**Data on ionisation energy, band gap and electron affinity for films with (010) faces**

Covered here: 9 films with (010) faces, each with its ionisation energy, band gap and electron affinity as calculated by PBEsol in GPAW. Before the calculations, each structure was relaxed with r2SCAN.

| crystal | crystal structure | film | ionisation energy (eV) | band gap (eV) | electron affinity (eV) |
|---|---|---|---|---|---|
| Zn2BeTeS2(010) | Imm2 | 3.9 Å | 4.71 | 2.15 | 2.567 |
| Ga2In2SbAs3(010) | Cm | 10.6 Å | 4.71 | 0.65 | 4.064 |
| AlGa3As3P(010) | Cm | 9.9 Å | 5.08 | 0.83 | 4.253 |
| PbSnS2(010) | Amm2 | 8.2 Å | 5.14 | 1.05 | 4.083 |
| Al2GaAsP2(010) | Imm2 | 5.9 Å | 5.40 | 0.38 | 5.021 |
| CaH2(010) | Pnma | 3.6 Å | 5.45 | 3.43 | 2.020 |
| GaIn3P4(010) | Cm | 6.1 Å | 5.51 | 1.23 | 4.277 |
| Ta2O5(010) | Cmmm | 19.7 Å | 5.66 | 0.74 | 4.921 |
| TiSiO4(010) | Cmmm | 9.4 Å | 7.35 | 0.50 | 6.850 |

Among all entries, CaH2(010) shows the largest band gap (3.43 eV) and Al2GaAsP2(010) the smallest (0.38 eV). Band gap and electron affinity tend to move in opposite directions here: where the band gap is larger, the electron affinity is usually smaller.

For GaIn3P4(010) (band gap 1.23 eV, electron affinity 4.277 eV) and Ga2In2SbAs3(010) (band gap 0.65 eV, electron affinity 4.064 eV), the tendency fails: the larger band gap belongs to GaIn3P4(010), yet its electron affinity is larger. Mean band gap: 0.62 eV for the 3 crystals that contain arsenic, 1.52 eV for the others.